## Density of states near the Fermi level and work function for a set of films with (001) faces

We consider 11 films with (001) faces. Their density of states near the Fermi level and work function, given in the table, are results of PBEsol calculations carried out in CP2K 2026.2. Before these calculations, the structures were relaxed with a different method, r2SCAN.

| crystal | crystal structure | film | DOS within 0.2 eV of the Fermi level (states/eV per atom) | work function (eV) |
|---|---|---|---|---|
| CoPtSi2(001) | P2_1 | 9.4 Å | 0.584 | 5.158 |
| Pd(001) | Fd-3m | 4.8 Å | 1.915 | 5.008 |
| CoIrSiGe(001) | P2_1 | 4.7 Å | 0.412 | 4.982 |
| NiRuSiGe(001) | P2_1 | 13.9 Å | 0.371 | 4.661 |
| Cu(001) | fcc | 8.9 Å | 0.315 | 4.645 |
| Ti2AlCu(001) | P2_1/m | 7.5 Å | 1.721 | 4.205 |
| Cd(001) | I4/mmm | 13.0 Å | 0.389 | 3.856 |
| LiCoAs(001) | P4/nmm | 6.1 Å | 0.867 | 3.048 |
| BaCuO2(001) | Cmcm | 6.0 Å | 0.900 | 3.002 |
| HfN(001) | rock salt | 9.0 Å | 0.437 | 2.110 |
| Sr2VO4(001) | I4/mmm | 6.3 Å | 0.396 | 1.784 |

The work function is largest for CoPtSi2(001), which reaches 5.158 eV, and smallest for Sr2VO4(001), which has 1.784 eV. No clear tendency links the density of states near the Fermi level with the work function in this set of crystals. With densities of states near the Fermi level of 0.389 states/eV per atom and 0.396 states/eV per atom, Cd(001) and Sr2VO4(001) are almost alike in this respect, yet the work function is 3.856 eV for the one and 1.784 eV for the other. If we separate the 3 crystals that contain silicon from the rest, we find a mean work function of 4.934 eV for them and of 3.457 eV for the others.